Table of density of states near the Fermi level, formation energy and Fermi velocity for crystals that contain nickel

This entry collects density of states near the Fermi level, formation energy and Fermi velocity for 15 crystals that contain nickel. None of the values is measured: I calculated all of them in Quantum ESPRESSO 7.5 with PBE.

| crystal | structure | DOS within 0.2 eV of the Fermi level (states/eV per atom) | formation energy (eV/atom) | mean Fermi velocity (×10⁵ m/s) |
|---|---|---|---|---|
| Ni2PdPt | R-3m | 1.6 | 0.00 | 2.854 |
| CoNiPt2 | Pmmm | 1.2 | −0.10 | 3.106 |
| AlFeNiPt | F-43m | 1.0 | −0.44 | 2.752 |
| TaFeNiPt | P4mm | 0.9 | −0.24 | 3.166 |
| VNiPd | Imm2 | 0.9 | −0.23 | 3.267 |
| FeNiPt | P3m1 | 0.9 | −0.07 | 3.991 |
| MnInNi2 | Heusler | 0.7 | −0.09 | 4.686 |
| Mn2NiAg | P4/mmm | 0.6 | 0.12 | 3.607 |
| ZnNiCuPt | Pmm2 | 0.6 | −0.19 | 4.019 |
| InNi | CsCl type | 0.5 | −0.08 | 7.415 |
| ZrNiSi2 | P4/mmm | 0.5 | −0.47 | 4.759 |
| CoNiSi2 | Pmm2 | 0.4 | −0.44 | 3.826 |
| Ni2HgSi | P4/mmm | 0.4 | −0.18 | 6.022 |
| Ni2SiGe | Pmm2 | 0.3 | −0.29 | 5.734 |
| NiPtSi2 | P4mm | 0.3 | −0.48 | 5.706 |

No crystal here exceeds the Fermi velocity of InNi, which is 7.415 ×10⁵ m/s, and none falls below that of AlFeNiPt, which is 2.752 ×10⁵ m/s. A higher Fermi velocity mostly goes with a lower density of states near the Fermi level in this table.

Compare MnInNi2 and CoNiSi2. Although the Fermi velocity of MnInNi2 (4.686 ×10⁵ m/s) is higher than that of CoNiSi2 (3.826 ×10⁵ m/s), the density of states near the Fermi level of MnInNi2 (0.7 states/eV per atom) is higher than that of CoNiSi2 (0.4 states/eV per atom). I also find the tendency broken by InNi and NiPtSi2. The Fermi velocity of InNi is higher, 7.415 ×10⁵ m/s compared with 5.706 ×10⁵ m/s for NiPtSi2, but its density of states near the Fermi level is higher, at 0.5 states/eV per atom against 0.3 states/eV per atom.